For 10 crystals of space group R3m we tabulate the band gap and mean nearest-neighbour distance. These are computed results, obtained with r2SCAN-L using VASP. The column of mean atomic masses needs no calculation, since it comes straight from the formula.

| crystal | band gap (eV) | mean nearest-neighbour distance (Å) | mean atomic mass (u) |
|---|---|---|---|
| CuCSN | 2.27 | 1.4726 | 30.41 |
| AgCSN | 2.40 | 1.5485 | 41.49 |
| AlGaB2N4 | 3.01 | 1.6649 | 21.79 |
| BaPH | 0.99 | 1.9045 | 56.44 |
| B5As4N | 0.00 | 1.9270 | 36.77 |
| BaAsH | 0.86 | 1.9967 | 71.09 |
| BaSbH | 0.59 | 2.1780 | 86.70 |
| TaNbCN | 0.00 | 2.1930 | 74.97 |
| Cu3AsSeS3 | 0.00 | 2.2973 | 55.09 |
| CdSnAsP | 0.00 | 2.5391 | 84.25 |

As a general trend, a crystal with a larger mean nearest-neighbour distance tends to have a smaller band gap. One case running against this is AlGaB2N4, whose mean nearest-neighbour distance (1.6649 Å) exceeds that of CuCSN (1.4726 Å) while its band gap (3.01 eV) is larger than that of CuCSN (2.27 eV). Compare also BaSbH with B5As4N. Of the two, BaSbH has the larger mean nearest-neighbour distance, 2.1780 Å as opposed to 1.9270 Å, and yet the larger band gap, 0.59 eV as opposed to 0.00 eV. The mean band gap is 0.21 eV among the 4 crystals that contain arsenic and 1.54 eV among those that do not.

Some of these crystals exist only on paper, and calculations of this kind do not show whether all of them can be made.